## Results for crystals that contain fluorine: elastic constant C44 and maximum atomic spin moment

We calculate the elastic constant C44 and maximum atomic spin moment of 9 crystals that contain fluorine with PBE, using VASP, and collect the results in the table below.

```
crystal                    C44 (GPa)  max. spin moment of an atom (μB)
NaMnF3 (cubic perovskite)         15                              4.58
Cs2NaCrF6 (Fm-3m)                 23                              2.81
Rb2CrAgF6 (Fm-3m)                 14                              2.82
TiNiF6 (Fm-3m)                    21                              1.73
ZrVF6 (Fm-3m)                     13                              2.59
Rb2LiFeF6 (P-3m1)                  0                              4.12
MnTlF3 (cubic perovskite)         22                              4.58
HfNiF6 (Fm-3m)                    19                              1.74
Rb2NaCrF6 (Fm-3m)                 23                              2.81
```

Grouping the 3 crystals that contain rubidium gives a mean elastic constant C44 of 12 GPa. Outside this group the mean is 19 GPa. For these crystals, knowing the elastic constant C44 tells us little about the maximum atomic spin moment.